Calculations with HISS in the unnamed code gave the band gap, volume per atom and Fermi velocity shown here. The set covers 8 crystals that contain silver.

```
crystal     structure  band gap (eV)  volume per atom (Å³)  mean Fermi velocity (×10⁵ m/s)
CuAg2          I4/mmm           0.00                  15.9                            13.3
AgAu3          I4/mmm           0.00                  17.5                            15.6
Cu3Ag          I4/mmm           0.00                  13.5                            14.7
In2Ag    antifluorite           0.00                  24.3                            15.2
AgPt2          I4/mmm           0.00                  15.8                             6.4
AgPt3          I4/mmm           0.00                  15.5                             4.1
AgPd3          I4/mmm           0.00                  15.6                             5.1
Zr3Ag          I4/mmm           0.00                  21.6                             3.2
```

The Fermi velocity gives no useful guide to the volume per atom for these crystals.